**On the minimum direct gaps of crystals of space group Pmn2_1**

In this table you will find 9 crystals of space group Pmn2_1. I computed their minimum direct gaps with PBE+D3(BJ), running GPAW. The mean atomic mass is taken from the formula, so it is not a calculated result like the rest of the table.

| crystal | minimum direct gap (eV) | mean atomic mass (u) |
|---|---|---|
| NbAsO4 | 2.6 | 39 |
| Al2PCl | 1.8 | 30 |
| AlGaS3 | 1.4 | 39 |
| W2SeS3 | 1.3 | 90 |
| Ga2AsP | 1.0 | 61 |
| WMoSe3S | 1.0 | 91 |
| WMoTeSe3 | 0.9 | 107 |
| CdHgS2 | 0.4 | 94 |
| TaIrS4 | 0.3 | 84 |

If I compare two crystals from the table, the one with the larger minimum direct gap more often than not has the lower mean atomic mass. Compare WMoSe3S and TaIrS4. The minimum direct gap is 1.0 eV for WMoSe3S and 0.3 eV for TaIrS4, the mean atomic mass 91 u and 84 u. Here the crystal with the larger minimum direct gap has the higher mean atomic mass, contrary to the trend. Of the crystals in the table, 5 contain sulfur. Their mean minimum direct gap is 0.9 eV, against 1.6 eV for the remaining ones. At one end of the range in minimum direct gap stands NbAsO4 with 2.6 eV, at the other TaIrS4 with 0.3 eV.